# Computed maximum atomic spin moment and maximum gap near the Fermi level for a set of point defects in crystals that contain hafnium

The table lists the maximum atomic spin moment and maximum gap near the Fermi level of 11 point defects in crystals that contain hafnium, calculated with PBE in Quantum ESPRESSO 7.5.

| crystal | crystal structure | defect | max. spin moment of an atom (μB) | max. gap near the Fermi level (eV) |
|---|---|---|---|---|
| HfVO4 | Pmn2_1 | W-doped, cell of 24 atoms | 1.27 | 1.218 |
| Zr3HfO8 | Pmm2 | Zr vacancy (site 1 of 2), cell of 23 atoms | 0.64 | 3.373 |
| Li2HfWO6 | R3 | Pt-doped, cell of 40 atoms | 0.60 | 0.574 |
| Ba2HfTiO6 | Amm2 | 16.7% N | 0.59 | 1.657 |
| Li8HfO6 | R-3 | 8.33% N | 0.58 | 3.733 |
| ZrHfO4 | I4_1/a | Hf vacancy, cell of 23 atoms | 0.57 | 3.806 |
| HfSi3O8 | P2 | Si vacancy (site 3 of 3), cell of 23 atoms | 0.42 | 4.460 |
| Zr3Hf3N8 | Imm2 | Hf vacancy (6-fold site), cell of 27 atoms | 0.30 | 0.804 |
| MgHfAl2O6 | Imm2 | Bi-doped, cell of 40 atoms | 0.09 | 2.866 |
| Li2HfF6 | P-31m | Li vacancy, cell of 26 atoms | 0.08 | 7.685 |
| HfSiC2 | R3m | Sb-doped, +2.25% biaxial strain in the (0001) plane, cell of 28 atoms | 0.03 | 1.054 |

The maximum gap near the Fermi level and the maximum atomic spin moment do not appear to be related in any consistent way here. The 8 crystals that contain oxygen have a mean maximum atomic spin moment of 0.59 μB. For the remainder the mean is 0.14 μB. W-doped HfVO4 has the largest maximum atomic spin moment in the table, at 1.27 μB, while Sb-doped HfSiC2 has the smallest, at 0.03 μB.